Crystals of three elements: cohesive energies

For 12 crystals of three elements I ran AFQMC calculations in the unnamed code with VASP 6.6.1 to get the cohesive energies. The values are in the table. Geometries: relaxed earlier with HSE06, then kept fixed for these calculations. Mean atomic masses follow from the formulas alone.

```
crystal   structure  cohesive energy (eV/atom)  mean atomic mass (u)
MgCdS2        P-4m2                       3.40                  50.2
MgCdS2         P3m1                       3.42                  50.2
ZnSiP2        P-4m2                       3.61                  38.9
GaCuS2         R-3m                       3.70                  49.3
MgGeN2         R-3m                       3.77                  31.2
AsNO     I2_12_12_1                       3.77                  35.0
CaCu2S2       P-3m1                       4.08                  46.3
GaAgO2         R-3m                       4.25                  52.4
CdCN2          R-3m                       4.52                  38.1
B2AsP            Cm                       4.92                  31.9
PNO      I2_12_12_1                       4.93                  20.3
Si6GeC5        P31m                       5.92                  25.1
```

Of all rows, Si6GeC5 shows the highest cohesive energy, at 5.92 eV/atom. The lowest cohesive energy belongs to MgCdS2 (P-4m2), at 3.40 eV/atom. The mean atomic mass and the cohesive energy tend to move in opposite directions in this table, although a few rows break the pattern.

Compare GaAgO2 and ZnSiP2. The mean atomic mass of GaAgO2 is higher (52.4 u against 38.9 u), and still its cohesive energy is higher (4.25 eV/atom against 3.61 eV/atom). Averaged over the 3 crystals that contain magnesium, the cohesive energy is 3.53 eV/atom. For the rest it is 4.41 eV/atom.